**Band gaps in crystals of space group C2**

We calculated the band gaps of 10 crystals of space group C2. The method was HSE06@PBE. The program was GPAW 26.7.0. The results are collected in the table below. The structures used here were not relaxed with the same method. They were relaxed beforehand with PBE. The mean atomic mass is not a calculated result. It follows directly from the chemical formula.

| crystal | mean atomic mass (u) | band gap (eV) |
|---|---|---|
| MgHfSi2O7 | 34 | 6.6 |
| Al3AsP2O12 | 23 | 6.4 |
| Li4ZrHfO6 | 33 | 6.0 |
| K6TaNbO16 | 32 | 5.2 |
| Li4Hf2WMoO12 | 43 | 4.6 |
| K6TaNbS16 | 43 | 1.9 |
| Al5Sb2P3 | 47 | 1.8 |
| K6TaNbSe16 | 74 | 1.6 |
| MgGeSn2N4 | 49 | 1.5 |
| TeSe5 | 87 | 1.2 |

Let us start with the band gap. MgHfSi2O7 has the largest band gap in the table, at 6.6 eV. TeSe5 has the smallest, at 1.2 eV. There is a tendency in the table. Crystals with a higher mean atomic mass generally show a smaller band gap. It holds for most crystals, but not necessarily for all. Take MgHfSi2O7 and K6TaNbO16 as a counterexample. Their mean atomic mass values are 34 u and 32 u. Their band gap values are 6.6 eV and 5.2 eV. So MgHfSi2O7 has the higher mean atomic mass, but its band gap is larger. The table contains 5 crystals that contain oxygen. For these, the mean band gap comes to 5.8 eV. For all others it comes to 1.6 eV.